### Computed band gaps of crystals of space group Cm that contain nitrogen

The following table presents the band gaps of 6 crystals of space group Cm that contain nitrogen, as calculated with PBE using CP2K 2026.2. The calculations rest on crystal structures obtained beforehand by relaxation with PBEsol. The mean atomic mass requires no calculation of the crystal, since it is fixed by the chemical formula.

\begin{tabular}{lrr}
\hline
crystal & band gap (eV) & mean atomic mass (u) \\
\hline
TiWCN & 0.000 & 64.4 \\
Cr2WMo5N8 & 0.000 & 55.0 \\
CaInTlN2 & 0.305 & 77.5 \\
CaGaTlN2 & 0.575 & 68.4 \\
Sc3Ga2InN6 & 1.403 & 39.4 \\
CaAlTlN2 & 1.423 & 59.9 \\
\hline
\end{tabular}

In the present set, the mean atomic mass offers no clear indication of the band gap.